Calculated volume per atom and density of 17 crystals of three elements are given below. Method: PBE. Program: the unnamed code. Mean atomic mass is fixed by the formula and is not a calculated quantity.

```
crystal             mean atomic mass (u)  volume per atom (Å³)  density (g/cm³)
In3BiSb2 (Imm2)                   132.83                 37.72             5.85
Cd3Te2Se (P3m1)                   111.90                 33.99             5.47
LiAl4O (P4/mmm)                    21.81                 29.52             1.23
Mg3MoBr2 (P4/mmm)                  54.78                 29.18             3.12
LiCuCl3 (P6_3/mmc)                 35.37                 22.42             2.62
Ge4Bi2O (C2/m)                    103.50                 22.16             7.75
Mg3CdSe4 (P4/mmm)                  62.65                 21.68             4.80
HfMoSe4 (F-43m)                    98.39                 19.81             8.25
ZrNb3N (P-6m2)                     76.79                 19.35             6.59
PdPtSe2 (P4/mmm)                  114.86                 19.16             9.96
Sc4BP3 (Pm)                        35.44                 17.39             3.38
TiMo2Ge6 (Fmmm)                    75.06                 15.65             7.97
TiMoSi6 (Amm2)                     39.04                 14.63             4.43
MgZn4O (P3m1)                      50.30                 14.60             5.72
NiCuF4 (F-43m)                     33.04                 11.08             4.95
YAl2N3 (P6/mmm)                    30.82                 10.95             4.67
ZnGeN3 (I4/mcm)                    36.01                  9.92             6.03
```

Crystals with a higher density mostly have a higher mean atomic mass as well. One exception: NiCuF4, with density 4.95 g/cm³, has a mean atomic mass of 33.04 u, while Mg3MoBr2, with density 3.12 g/cm³, has 54.78 u. So NiCuF4 has the higher density but its mean atomic mass is lower. Larger volume per atom makes Mg3MoBr2 less dense than NiCuF4: 29.18 Å³ against 11.08 Å³. This outweighs the heavier atoms of Mg3MoBr2, since density is mean atomic mass over volume per atom. The mean density is 7.25 g/cm³ among the 3 crystals that contain germanium and 5.07 g/cm³ among the others.